The table below lists the electron affinity, ionisation energy and minimum direct gap of 17 films that contain aluminium, all calculated with HSE06 in VASP 6.6.1. Before these calculations, each structure was relaxed with another method, PBEsol.

| crystal | crystal structure | film | electron affinity (eV) | ionisation energy (eV) | minimum direct gap (eV) |
|---|---|---|---|---|---|
| LiAlO2(001) | P4_12_12 | 11.0 Å | 2.0 | 7.51 | 5.5 |
| AlInO3(10-10) | P6_3/mmc | 5.6 Å | 4.0 | 7.09 | 3.1 |
| AlAgSeS(010) | Cc | 4.1 Å | 3.2 | 6.78 | 3.8 |
| AlBN2(010) | Pmc2_1 | 10.0 Å | 2.9 | 5.98 | 3.2 |
| AlAs(11-20) | wurtzite | 6.0 Å | 4.3 | 5.90 | 2.0 |
| Al2GaAs3(100) | I-4m2 | 6.0 Å | 4.8 | 5.68 | 1.2 |
| AlN(001) | rock salt | 6.1 Å | 1.4 | 5.66 | 4.2 |
| AlIn2Sb2P(010) | Cm | 4.4 Å | 3.4 | 5.53 | 2.2 |
| Al5SbAs4(100) | I-4m2 | 4.1 Å | 3.5 | 5.52 | 2.2 |
| AlGaSbP(11-20) | P3m1 | 6.1 Å | 4.4 | 5.45 | 1.4 |
| Al2PN(11-20) | R3m | 8.6 Å | 4.0 | 5.44 | 1.8 |
| Al2SbAs(11-20) | R3m | 12.6 Å | 4.1 | 5.38 | 1.8 |
| AlSb(110) | – | 13 Å, Sb at the surface | 4.0 | 5.26 | 1.9 |
| InAlSb2(11-20) | R3m | 6.7 Å | 4.6 | 5.12 | 0.8 |
| AlGa2Sb2As(010) | Imm2 | 6.4 Å | 4.6 | 5.10 | 1.1 |
| AlIn2SbAs2(010) | Imm2 | 8.7 Å | 3.7 | 5.07 | 1.4 |
| YScAlN3(11-20) | P3m1 | 8.0 Å | 2.0 | 3.69 | 2.0 |

There is a general tendency in the table for a higher ionisation energy to go along with a larger minimum direct gap. The tendency does not hold everywhere. Compared with YScAlN3(11-20), Al2GaAs3(100) has a higher ionisation energy (5.68 eV against 3.69 eV) but a smaller minimum direct gap (1.2 eV against 2.0 eV).